### Crystals of two elements: elastic constant C11, bulk modulus, formation energy and Poisson's ratio

Here are 11 crystals of two elements. For each I give the elastic constant C11, bulk modulus, formation energy and Poisson's ratio as I calculated them at the PET-OMAD-S level with UPET 0.3.1.

| crystal | structure | C11 (GPa) | bulk modulus (GPa) | formation energy (eV/atom) | Poisson's ratio |
|---|---|---|---|---|---|
| TiN | rock salt | 594.75 | 282.8 | −1.9668 | 0.254 |
| ZrRh3 | Cu3Au type | 305.80 | 212.3 | −0.7076 | 0.290 |
| Ag5Pt3 | R-3m | 272.70 | 165.5 | −0.0003 | 0.356 |
| MoSn2 | P6_222 | 225.70 | 133.5 | 0.0998 | 0.277 |
| V3Cu | Cu3Au type | 184.04 | 182.7 | 0.1138 | 0.443 |
| LiAu3 | Cu3Au type | 161.86 | 119.7 | −0.3573 | 0.344 |
| Ag3Sn | Cu3Au type | 131.44 | 109.2 | −0.0338 | 0.402 |
| Sc2Se3 | R-3c | 98.87 | 66.9 | −1.6759 | 0.303 |
| MgAl2 | cubic Laves | 79.08 | 63.9 | 0.0137 | 0.387 |
| Mg3Sb2 | P-3m1 | 77.66 | 45.3 | −0.3843 | 0.314 |
| SnS2 | Fd-3m | 69.28 | 41.3 | −0.4366 | 0.213 |

Where the elastic constant C11 is higher, the bulk modulus is mostly higher as well. Compare Ag5Pt3 with V3Cu. The elastic constant C11 of Ag5Pt3 is 272.70 GPa, that of V3Cu 184.04 GPa, but the bulk modulus of Ag5Pt3, 165.5 GPa, is lower than that of V3Cu, 182.7 GPa.